Mean nearest-neighbour distance and Fermi velocity of crystals of space group P-6m2 that contain carbon

We calculated the mean nearest-neighbour distance and Fermi velocity of 6 crystals of space group P-6m2 that contain carbon. The method was PBE. The calculations ran in SIESTA.

\begin{tabular}{lrr}
\hline
crystal & mean nearest-neighbour distance (Å) & mean Fermi velocity (×10⁵ m/s) \\
\hline
TaVC2 & 2.14 & 4.5 \\
HfAlC2 & 2.16 & 4.0 \\
AlWC2 & 2.04 & 7.7 \\
ZrWC2 & 2.23 & 4.8 \\
AlMoC2 & 2.03 & 7.4 \\
HfTaC2 & 2.26 & 4.2 \\
\hline
\end{tabular}

As a rule, a larger mean nearest-neighbour distance goes with a lower Fermi velocity in this table. Compare AlWC2 with AlMoC2. AlWC2 has a mean nearest-neighbour distance of 2.04 Å, AlMoC2 one of 2.03 Å. Still, AlWC2 has a higher Fermi velocity, with 7.7 ×10⁵ m/s against 7.4 ×10⁵ m/s. HfTaC2 has the largest mean nearest-neighbour distance, with 2.26 Å. AlMoC2 has the smallest, with 2.03 Å.